This table contains 7 crystals of space group R-3. Their band gap, Debye temperature and lattice parameter c were computed with PBE in SIESTA 5.4.2.

| crystal | band gap (eV) | elastic Debye temperature (K) | c (Å) |
|---|---|---|---|
| KSbO3 | 2.26 | 346 | 18.479 |
| Ti2SnPbO6 | 2.13 | 336 | 18.007 |
| CdPtCl6 | 1.23 | 213 | 16.866 |
| Sc2SnPbO6 | 2.75 | 418 | 15.483 |
| SnPbBi2O6 | 1.53 | 261 | 14.889 |
| LiBiO3 | 0.77 | 256 | 14.670 |
| AlGaF6 | 5.59 | 528 | 13.022 |

As a rule, crystals whose band gap is larger also have a higher Debye temperature. An exception is formed by CdPtCl6 and LiBiO3: CdPtCl6 has the larger band gap (1.23 eV against 0.77 eV), yet its Debye temperature is lower (213 K against 256 K).